## Table of density of states near the Fermi level, maximum atomic spin moment and degree of spin polarisation near the Fermi level for crystals that contain oxygen

Calculations with LAK, performed in VASP 6.6.1, provide the density of states near the Fermi level, maximum atomic spin moment and degree of spin polarisation near the Fermi level of 6 crystals that contain oxygen, which are shown in the table. The crystal structures were relaxed beforehand with a different method, PBE. The column for mean atomic mass comes from the chemical formula alone and not from the calculations.

| crystal | DOS within 0.2 eV of the Fermi level (states/eV per atom) | max. spin moment of an atom (μB) | degree of spin polarisation (%) | mean atomic mass (u) |
|---|---|---|---|---|
| Ca2NbFeO6 (P4/mmm) | 0.085 | 4.13 | 25.5 | 32.49 |
| KTaFeBiO6 (P4mm) | 0.275 | 3.80 | 46.8 | 58.09 |
| TiTaO4 (I-4m2) | 0.333 | 0.70 | 80.3 | 48.80 |
| TiNbO4 (I-4m2) | 0.394 | 0.50 | 79.7 | 34.13 |
| TiVO4 (I-4m2) | 0.564 | 1.06 | 100.0 | 27.13 |
| CoPb2TeO6 (Fm-3m) | 0.628 | 2.66 | 100.0 | 69.69 |

The series TiVO4 100.0 %, TiNbO4 79.7 %, TiTaO4 80.3 % differs only in one element, taken from successive rows of the same group, and its degree of spin polarisation near the Fermi level changes direction along the way. The density of states near the Fermi level and the degree of spin polarisation near the Fermi level tend to rise together: most crystals with a higher density of states near the Fermi level also have a higher degree of spin polarisation near the Fermi level. Not every pair follows this rule. With 0.394 states/eV per atom against 0.333 states/eV per atom, TiNbO4 has a higher density of states near the Fermi level than TiTaO4, but its degree of spin polarisation near the Fermi level is lower: 79.7 % compared with 80.3 %.